Calculated values of surface energy, density of states near the Fermi level and work function for films that contain zirconium

Calculations with PBE in Quantum ESPRESSO yield the surface energy, density of states near the Fermi level and work function for 11 films that contain zirconium. These values make up the table.

```
crystal,crystal structure,film,surface energy (J/m²),DOS within 0.2 eV of the Fermi level (states/eV per atom),work function (eV)
Zr3Si2(100),P4/mbm,7.1 Å,2.2,1.1,3.6
Zr2NbN3(10-10),P-3m1,8.4 Å,2.3,0.6,3.7
ZrNi(001),Cmcm,6.1 Å,1.9,1.1,3.8
Zr2CS(11-20),P6_3/mmc,6.8 Å,2.2,0.6,3.3
Zr3Al(111),Cu3Au type,10.1 Å,1.7,1.5,4.1
ZrNbZn2(010),Amm2,9.5 Å,1.5,1.0,3.6
ZrAl3(100),I4/mmm,6.0 Å,1.7,0.7,4.3
Zr3Ti2VC6(010),C2/m,14.3 Å,3.1,0.3,3.3
ZrTiW2C4(010),C2/m,6.2 Å,2.8,0.5,3.9
ZrTaC2(10-10),R-3m,4.7 Å,3.7,0.7,4.2
Zr4TiC5(100),C2/m,19.0 Å,3.5,0.3,3.5
```

The density of states near the Fermi level and the surface energy broadly run in opposite directions. Zr3Si2(100) and ZrAl3(100) form an exception. The density of states near the Fermi level of Zr3Si2(100) (1.1 states/eV per atom) is higher than that of ZrAl3(100) (0.7 states/eV per atom). Even so, the surface energy of Zr3Si2(100) (2.2 J/m²) is higher than that of ZrAl3(100) (1.7 J/m²). For the 5 crystals that contain carbon, the mean surface energy is 3.1 J/m². It is 1.9 J/m² for all other crystals.